Table of lattice parameter a and longitudinal speed of sound for crystals of space group I4/mmm that contain silicon

This table gives lattice parameter a and longitudinal speed of sound for 19 crystals of space group I4/mmm that contain silicon. None of these values are measured. They come from PET-OMat-S calculations carried out in UPET.

```
crystal,a (Å),longitudinal speed of sound (km/s)
Co3Pt2Si10,3.83,5.62
ThRu2Si2,4.22,5.45
CrSi2,3.09,9.07
Ni3Ru2Si10,3.85,6.32
Co4NiSi10,3.78,7.16
ZrCu2Si2,3.76,6.12
NiRu2Si6,3.87,6.15
ZrRu2Si2,4.08,6.26
ThCr2Si2,4.08,5.23
Ti2NiSi6,3.54,7.85
NiIr2Si6,3.95,5.33
CoNi4Si10,3.82,6.48
Ni2Mo3Si10,3.55,7.49
W2MoSi6,3.23,7.06
SrLi2Si2,4.35,5.50
TiCo2Si2,3.66,6.91
ThNi2Si2,4.07,5.38
ZrCo2Si2,3.76,6.86
Ni2Ir3Si10,3.95,5.41
```

CrSi2 has the highest longitudinal speed of sound in the table (9.07 km/s), and ThCr2Si2 the lowest (5.23 km/s). The lattice parameter a and the longitudinal speed of sound tend to move in opposite directions here: a larger lattice parameter a usually comes with a lower longitudinal speed of sound.

SrLi2Si2 and NiIr2Si6 go against this trend. SrLi2Si2 has the larger lattice parameter a of the two (4.35 Å against 3.95 Å), yet its longitudinal speed of sound (5.50 km/s) is higher than that of NiIr2Si6 (5.33 km/s). Likewise, Ni3Ru2Si10 has a larger lattice parameter a than ZrCu2Si2 (3.85 Å and 3.76 Å), but its longitudinal speed of sound is higher than that of ZrCu2Si2: 6.32 km/s for Ni3Ru2Si10 compared with 6.12 km/s for ZrCu2Si2.